# A table of maximum shift of a host atom and maximum gap near the Fermi level for point defects in crystals that contain germanium

Collected here are 19 point defects in crystals that contain germanium together with their maximum shift of a host atom and maximum gap near the Fermi level, as calculated in VASP with r2SCAN.

| crystal | crystal structure | defect | max. shift of a host atom (Å) | max. gap near the Fermi level (eV) |
|---|---|---|---|---|
| Si6GeC5 | P31m | C vacancy (site 2 of 2), cell of 35 atoms | 0.2 | 0.6 |
| Si4Ge | Imma | Si-on-Ge antisite, cell of 30 atoms | 0.0 | 0.7 |
| Si2GeSnO8 | C2 | O vacancy (site 3 of 4), cell of 23 atoms | 0.6 | 3.9 |
| MgGeN2 | R3m | Ge interstitial, cell of 29 atoms | 1.6 | 1.4 |
| GeSnTeSe | R3m | Sn vacancy, cell of 27 atoms | 0.2 | 0.7 |
| SiGe | zinc blende | Ge-on-Si antisite, cell of 32 atoms | 0.0 | 0.8 |
| Si14GeSn | P-4m2 | Sn-on-Si antisite (site 1 of 4), cell of 32 atoms | 0.2 | 0.4 |
| HfGeO4 | Cmmm | Hf-on-Ge antisite, cell of 24 atoms | 0.2 | 2.9 |
| ZrTi2GeO8 | Pm | Ge-on-Ti antisite (site 2 of 2), cell of 24 atoms | 0.2 | 3.6 |
| Si2GeO6 | C2 | Ge vacancy, cell of 35 atoms | 0.4 | 3.3 |
| Si2GeN4 | Pm | N vacancy (site 2 of 8), cell of 27 atoms | 0.4 | 1.0 |
| Ge7Te6Se | R3 | Ge-on-Te antisite (site 1 of 2), cell of 28 atoms | 0.3 | 0.4 |
| ZrHfGe2O8 | I-4 | Hf-on-Ge antisite (site 1 of 2), cell of 24 atoms | 0.2 | 4.8 |
| Ge4Te3Se | Pm | Se-on-Te antisite (site 1 of 2), cell of 32 atoms | 0.1 | 0.5 |
| Si5Ge2C | I-4 | Ge-on-C antisite, cell of 32 atoms | 0.3 | 0.2 |
| Ge2SiN4 | I-42d | N interstitial, cell of 29 atoms | 0.6 | 0.8 |
| SiGe3C4 | Cm | Ge-on-C antisite (site 2 of 4), cell of 32 atoms | 0.3 | 1.4 |
| ZrHf2GeO8 | P2/m | Zr-on-Hf antisite, cell of 24 atoms | 0.0 | 3.2 |
| Si4Ge3 | Cm | Si-on-Ge antisite (site 1 of 6), cell of 28 atoms | 0.0 | 0.7 |

Among these crystals, the Ge-on-C antisite in Si5Ge2C has the smallest maximum gap near the Fermi level, 0.2 eV, and the Hf-on-Ge antisite in ZrHfGe2O8 the largest, 4.8 eV. For these crystals, there is no evident connection between the maximum shift of a host atom and the maximum gap near the Fermi level. Among the crystals, 6 contain oxygen. Their maximum gap near the Fermi level averages 3.6 eV, while that of the others averages 0.7 eV.